## Computed volume per atom and density for crystals of space group P-43m that contain antimony

For 14 crystals of space group P-43m that contain antimony, the table gives the volume per atom and density as calculated with PBE in the unnamed plane-wave code. The mean atomic mass comes from the formula, not from the calculations. Volumes from PBE are usually slightly larger than measured ones, which makes the densities slightly too low.

```
crystal,mean atomic mass (u),volume per atom (Å³),density (g/cm³)
Ti4Co4SbAs3,64.5,15.307,6.994
Ti4Co4Sb3As,72.3,16.482,7.283
GaSb3N4,61.4,17.116,5.955
AlB3Sb4,68.3,21.197,5.351
Zn3Sb2P4,62.6,24.229,4.292
Ga4SbAs3,78.2,25.252,5.141
Cd3Sb2P4,78.3,27.081,4.801
Ga4Sb3As,89.9,28.381,5.259
NaSc3HgSb4,93.9,33.978,4.591
Y4Sb2S3,77.3,34.105,3.762
In4Sb3As,112.4,34.747,5.373
AlIn3Sb4,107.3,34.818,5.118
Y4Sb2Se3,92.9,36.606,4.214
Y4Sb2Te3,109.1,41.067,4.412
```

Crystals with a higher mean atomic mass tend to have a larger volume per atom as well. A counterexample is Ti4Co4Sb3As, whose mean atomic mass of 72.3 u is higher than the 62.6 u of Zn3Sb2P4, while its volume per atom, 16.482 Å³, is smaller than the 24.229 Å³ found for Zn3Sb2P4. The series Y4Sb2S3 34.105 Å³, Y4Sb2Se3 36.606 Å³, Y4Sb2Te3 41.067 Å³ changes one element down a group, and the volume per atom increases at each step.